# Band gap, linear thermal expansion coefficient at 300 K and elastic constant C13 of crystals that contain mercury

For 7 crystals that contain mercury I give here the band gap, linear thermal expansion coefficient at 300 K and elastic constant C13. The values come from my own calculations with r2SCAN, run in VASP 6.6.1.

| crystal | structure | band gap (eV) | linear thermal expansion at 300 K (×10⁻⁶/K) | C13 (GPa) |
|---|---|---|---|---|
| MgHgO2 | R-3m | 2.274 | 10.5 | 56 |
| CaHgO2 | R-3m | 2.642 | 8.3 | 57 |
| Cu2HgSiS4 | I-42m | 0.699 | 9.5 | 67 |
| HgTe | P3_221 | 0.895 | 29.3 | 9 |
| HgSe | P3_221 | 1.260 | 24.4 | 11 |
| Cu2HgSiSe4 | I-42m | 0.226 | 9.2 | 56 |
| HgS | P3_221 | 1.872 | 23.0 | 12 |

I see a general tendency for the elastic constant C13 to be lower in crystals whose linear thermal expansion coefficient at 300 K is larger. Compare Cu2HgSiS4 and CaHgO2. Although the linear thermal expansion coefficient at 300 K of Cu2HgSiS4 (9.5 ×10⁻⁶/K) is larger than that of CaHgO2 (8.3 ×10⁻⁶/K), the elastic constant C13 of Cu2HgSiS4 (67 GPa) is higher than that of CaHgO2 (57 GPa). In the series HgS 12 GPa, HgSe 11 GPa, HgTe 9 GPa a single element is replaced by the next one down its group each time, and each replacement lowers the elastic constant C13. Of the crystals listed, Cu2HgSiS4 has the highest elastic constant C13, 67 GPa, and HgTe the lowest, 9 GPa.